## Density and mean nearest-neighbour distance of crystals that contain sulfur

Listed below are the density and mean nearest-neighbour distance of 17 crystals that contain sulfur, as calculated with r2SCAN in VASP. The mean atomic mass is not a result of the calculations. It follows directly from the chemical formula.

| crystal | structure | density (g/cm³) | mean nearest-neighbour distance (Å) | mean atomic mass (u) |
|---|---|---|---|---|
| Hg5Te4S | R3m | 7.633 | 2.763 | 155 |
| Cd4TeSe2S | P3m1 | 5.395 | 2.643 | 96 |
| CdSnPbS3 | P3m1 | 6.217 | 2.842 | 89 |
| Cd5Se3S2 | C2/m | 6.519 | 2.747 | 86 |
| CdAg2SnSe2S2 | P1 | 5.231 | 2.472 | 84 |
| GaAuS2 | P-3m1 | 7.665 | 2.560 | 83 |
| MgCd7Se2S6 | P3m1 | 4.642 | 2.544 | 73 |
| MoPbS4 | Cmmm | 5.115 | 2.434 | 72 |
| In2TeS4 | I4/m | 4.320 | 2.528 | 69 |
| TlCu4S3 | P4/mmm | 6.592 | 2.443 | 69 |
| Zn5PbS6 | P3m1 | 4.676 | 2.371 | 61 |
| MgSnS2 | Pmmm | 4.039 | 2.680 | 52 |
| CaYPS | P4/mmm | 3.460 | 2.838 | 48 |
| Fe4SeS5 | C2 | 5.452 | 2.238 | 46 |
| RbCr5S8 | C2/m | 3.749 | 2.446 | 43 |
| Na2SrGeS4 | I-42m | 2.893 | 2.448 | 42 |
| MnS2 | Pa-3 | 4.691 | 2.243 | 40 |

Of all entries, GaAuS2 has the highest density (7.665 g/cm³) and Na2SrGeS4 the lowest (2.893 g/cm³). On the whole, mean atomic mass follows density: where the density is higher, the mean atomic mass tends to be higher. One exception is Fe4SeS5: its density is higher than that of MgCd7Se2S6 (5.452 g/cm³ against 4.642 g/cm³), yet its mean atomic mass is lower, at 46 u against 73 u. Although the atoms of MgCd7Se2S6 are heavier than those of Fe4SeS5, MgCd7Se2S6 has the lower density. Its volume per atom of 25.966 Å³, compared with 14.091 Å³, explains this fully. Similar density (7.633 g/cm³ for Hg5Te4S, 7.665 g/cm³ for GaAuS2) goes here with a clearly different mean atomic mass (155 u and 83 u).